Crystals of two elements and their volume per atom and density

Listed here are 12 crystals of two elements together with their volume per atom and density, each value having been calculated at the PBE level in VASP.

| crystal | structure | volume per atom (Å³) | density (g/cm³) |
|---|---|---|---|
| Ba3As2 | Pm-3m | 47.5 | 3.9 |
| CsH | zinc blende | 42.8 | 2.6 |
| Ca2S | cubic Laves | 31.0 | 2.0 |
| In3As | Cu3Au type | 25.9 | 6.7 |
| Sb3O | I4/mmm | 22.3 | 7.1 |
| Ta2Au | cubic Laves | 18.9 | 16.4 |
| TiAs3 | Cu3Au type | 18.2 | 6.2 |
| Sn2F3 | R-3c | 18.1 | 5.4 |
| MgRe | P6/mmm | 17.4 | 10.0 |
| BP2 | P4_222 | 14.6 | 2.8 |
| FeP3 | Cu3Au type | 13.2 | 4.7 |
| ZrB2 | P1 | 10.3 | 6.1 |

Within this set, the density does not follow the volume per atom in any recognizable way. In terms of atomic quantities, density is the ratio of mean atomic mass to volume per atom. A factor of 1.6605 converts this ratio from u per Å³ to g/cm³. The extremes of the volume per atom in this set are Ba3As2, at 47.5 Å³, and ZrB2, at 10.3 Å³, the former being the largest and the latter the smallest.

The densities here are likely slightly too low, since PBE usually gives volumes a little larger than measured.